**Work function and density of states near the Fermi level in films with (110) faces that contain gold from calculations**

Here, 11 films with (110) faces that contain gold are listed with their work function and density of states near the Fermi level. Each value was computed with PBE in VASP 6.6.1.

```
crystal           crystal structure                     film  work function (eV)  DOS within 0.2 eV of the Fermi level (states/eV per atom)
AuPt(110)                         –  12 Å, Au at the surface               5.503                                                        0.9
Au(110)                         bcc                    7.0 Å               5.247                                                        0.3
AuPd(110)                    P4/nmm                    6.1 Å               5.181                                                        1.1
Ni2AuPt(110)                      –   8 Å, Au at the surface               5.125                                                        1.4
CrAu4(110)                     I4/m                    9.2 Å               5.010                                                        0.5
CoNi2AuSi4(110)                   –   9 Å, Au at the surface               4.772                                                        0.3
Au2PbP2(110)                   Cmcm                    9.5 Å               4.519                                                        0.3
Mn2NiAu(110)                 P4/mmm                    4.2 Å               4.353                                                        0.6
Lu3AuHg2Sn3(110)                  –   7 Å, Hg at the surface               4.237                                                        0.6
LuAuSn(110)                       –   7 Å, Au at the surface               4.198                                                        1.0
LuAu(110)                 CsCl type                   10.0 Å               3.558                                                        0.7
```

I could not find a clear trend between the density of states near the Fermi level and the work function in this table. Among these crystals, the work function is largest for AuPt(110), with 5.503 eV. It is smallest for LuAu(110), with 3.558 eV. The mean work function differs between two groups. It is 3.998 eV for the 3 crystals that contain lutetium. It is 4.964 eV for the others.